The table below lists the distance to the site's neighbours and change in volume per atom of 10 point defects in crystals that contain carbon, all calculated with SevenNet-0 in SevenNet.

| crystal | crystal structure | defect | mean distance to neighbours (Å) | change in volume (%) |
|---|---|---|---|---|
| SnGeSiC | R3m | P-doped, cell of 28 atoms | 2.245 | 3.81 |
| ZrHf4C5 | R-3m | 25% W | 2.222 | -3.96 |
| Ti5CN4 | R-3m | 25% O | 2.135 | -0.70 |
| Si2C3 | I-4m2 | B-doped, cell of 50 atoms | 1.985 | 0.73 |
| Hf2TaNbC4 | P2/m | 6.25% B | 2.322 | 0.68 |
| TaSi2C3 | P3m1 | Cr-doped, cell of 48 atoms | 1.928 | -1.83 |
| NbC | rock salt | 6.25% Sn | 2.278 | 0.91 |
| Si14GeC | P3m1 | Sn-doped, cell of 64 atoms | 2.539 | 0.94 |
| Hf6C5 | C2/m | 20% Cl | 2.511 | 3.95 |
| TaWCN | Pmm2 | 25% Bi | 2.492 | 3.19 |

The distance to the site's neighbours is largest for Sn-doped Si14GeC, at 2.539 Å, and smallest for Cr-doped TaSi2C3, at 1.928 Å. There is a general tendency in the table for the change in volume per atom to increase as the distance to the site's neighbours increases. Contrary to this tendency, ZrHf4C5 with 25% W has a larger distance to the site's neighbours than B-doped Si2C3 (2.222 Å against 1.985 Å), while its change in volume per atom is smaller (-3.96 % against 0.73 %). Another counterexample is found in Hf2TaNbC4 with 6.25% B and P-doped SnGeSiC, since Hf2TaNbC4 with 6.25% B has the larger distance to the site's neighbours of the two (2.322 Å, compared with 2.245 Å for P-doped SnGeSiC) and yet its change in volume per atom, 0.68 %, is smaller than the 3.81 % of P-doped SnGeSiC. Although the distance to the site's neighbours of P-doped SnGeSiC (2.245 Å) is close to that of ZrHf4C5 with 25% W (2.222 Å), the change in volume per atom is 3.81 % for P-doped SnGeSiC and -3.96 % for ZrHf4C5 with 25% W.